## Mean nearest-neighbour distance and net spin moment per atom of crystals of three elements

The table below lists the mean nearest-neighbour distance and net spin moment per atom of 8 crystals of three elements, calculated with PBE in Quantum ESPRESSO. The mean atomic mass is determined by the formula and does not depend on the calculations.

| crystal | structure | mean nearest-neighbour distance (Å) | net moment per atom (μB) | mean atomic mass (u) |
|---|---|---|---|---|
| MnFeCo6 | P4/mmm | 2.497 | 1.846 | 58.0 |
| CsMn2Bi2 | I4/mmm | 3.065 | 1.685 | 132.1 |
| MnPd2Sb | Heusler | 2.803 | 1.085 | 97.4 |
| BaMn4O8 | R-3m | 1.997 | 0.769 | 37.3 |
| Na2Ti3Cl8 | R-3m | 2.581 | 0.462 | 36.4 |
| KTiS2 | R-3m | 2.663 | 0.237 | 37.8 |
| TiVO4 | Cm | 1.832 | 0.167 | 27.1 |
| MnCrB8 | C2/m | 1.791 | 0.060 | 19.3 |

- Of the crystals in the table, CsMn2Bi2 has the largest mean nearest-neighbour distance (3.065 Å) and MnCrB8 the smallest mean nearest-neighbour distance (1.791 Å).
- On the whole, the mean atomic mass is higher where the mean nearest-neighbour distance is larger.
- The trend does not hold everywhere. Compare Na2Ti3Cl8 and MnFeCo6, with a mean nearest-neighbour distance of 2.581 Å and 2.497 Å respectively. Although Na2Ti3Cl8 has the larger mean nearest-neighbour distance, its mean atomic mass of 36.4 u is lower than the 58.0 u found for MnFeCo6.